## Minimum direct gaps for a set of crystals that contain strontium

Listed are 6 crystals that contain strontium together with their minimum direct gaps. The values were calculated in FLEUR with PBE. Relaxation of the crystal structures had been carried out beforehand with PBEsol. The mean atomic mass in the table is not a result of the calculations but follows directly from the chemical formula.

```
crystal,mean atomic mass (u),minimum direct gap (eV)
SrSnPCl (R3m),68,1.36
BaSrHfSnO6 (F-43m),62,4.18
Sr2HfSnO6 (P4/mmm),57,3.10
SrCl2 (Pnnm),53,5.42
SrTi2PbO6 (P4mm),49,2.44
BaSrTi2O6 (Fm-3m),42,1.87
```

The mean atomic mass does not appear to follow the minimum direct gap in any systematic way for the crystals listed here. Among the crystals listed, SrCl2 has the largest minimum direct gap, at 5.42 eV, and SrSnPCl the smallest, at 1.36 eV. Whether each of these crystals can actually be synthesized is not shown by such calculations. Some are known only as hypothetical structures.